# Calculated gap between filled and empty levels and defect formation energy for point defects in crystals that contain gallium

Using VASP 6.6.1 with r2SCAN, the gap between filled and empty levels and defect formation energy were calculated for 12 point defects in crystals that contain gallium. The table shows the results.

| crystal | crystal structure | defect | gap between filled and empty levels (eV) | defect formation energy (eV) |
|---|---|---|---|---|
| Ga3InSb3As | Amm2 | Ga vacancy (next to 2 As and 2 Sb), cell of 31 atoms | 0.0 | 2.2 |
| AlGa5As3P3 | Pm | P vacancy (site 1 of 3), cell of 23 atoms | 0.0 | 3.5 |
| Ga6PN5 | Cm | N vacancy (site 2 of 5), cell of 23 atoms | 0.0 | 3.2 |
| GaCuSiSe4 | I-4 | Cu vacancy, cell of 34 atoms | 0.0 | 1.0 |
| Ba2GaSnP | P2_1/m | H interstitial, cell of 31 atoms | 0.0 | 0.3 |
| AlGaInSb2As | Pm | As-on-Sb antisite (site 2 of 4), cell of 24 atoms | 0.0 | -0.5 |
| Ga3InAs4 | Amm2 | As vacancy (next to 2 Ga and 2 In), cell of 31 atoms | 0.0 | 2.5 |
| Al4GaP5 | Imm2 | P-on-Al antisite (site 2 of 2), cell of 30 atoms | 0.2 | 3.5 |
| GaIn3P4 | Amm2 | P-on-Ga antisite, cell of 32 atoms | 0.3 | 2.8 |
| GaIn3SbP3 | R3m | Sb-on-Ga antisite, cell of 32 atoms | 0.7 | 1.9 |
| CrGaO3 | R3c | O vacancy, cell of 39 atoms | 1.2 | 5.3 |
| GaBN2 | P3m1 | B-on-Ga antisite, cell of 36 atoms | 3.8 | -1.6 |

Comparing the gap between filled and empty levels with the defect formation energy does not reveal any clear pattern here. All defects here are neutral. Their energies refer to atoms exchanged with the pure elements.